**Computed minimum direct gap and ionisation energy of selected films with (11-20) faces**

For 12 films with (11-20) faces, the minimum direct gap and ionisation energy given here were calculated with LDA, using GPAW 26.7.0. Structural relaxation had been done earlier, with PBE.

| crystal | crystal structure | film | minimum direct gap (eV) | ionisation energy (eV) |
|---|---|---|---|---|
| LiNbO2(11-20) | P6_3/mmc | 7.3 Å | 0.34 | 3.370 |
| Sn3Te2Se(11-20) | P-3m1 | 8.9 Å | 0.62 | 4.848 |
| SiGe4Sn(11-20) | P3m1 | 4.1 Å, H-capped | 2.02 | 4.991 |
| Be3Se2O(11-20) | – | 11 Å, O at the surface | 3.14 | 5.051 |
| Ga2SbP(11-20) | – | 8 Å, Sb at the surface | 1.13 | 5.175 |
| GaInAsN(11-20) | P3m1 | 3.7 Å | 1.38 | 5.235 |
| CuAgBr2(11-20) | P3m1 | 6.3 Å | 1.47 | 5.650 |
| Ca2Zn2SeS3(11-20) | P3m1 | 4.2 Å | 2.62 | 5.822 |
| MgCdTe2(11-20) | R3m | 4.6 Å | 2.41 | 5.886 |
| Be3Se2S(11-20) | – | 11 Å, S at the surface | 4.26 | 6.099 |
| CdS(11-20) | – | 8 Å, S at the surface | 1.69 | 6.401 |
| Al2O3(11-20) | R-3 | 7.3 Å | 3.42 | 7.647 |

Crystals with a larger minimum direct gap mostly also have a higher ionisation energy. Be3Se2O(11-20) goes against this trend. Its minimum direct gap is larger than that of CdS(11-20), 3.14 eV against 1.69 eV. Yet its ionisation energy is lower, 5.051 eV against 6.401 eV. Of all entries, LiNbO2(11-20) has the lowest ionisation energy at 3.370 eV, and Al2O3(11-20) the highest at 7.647 eV.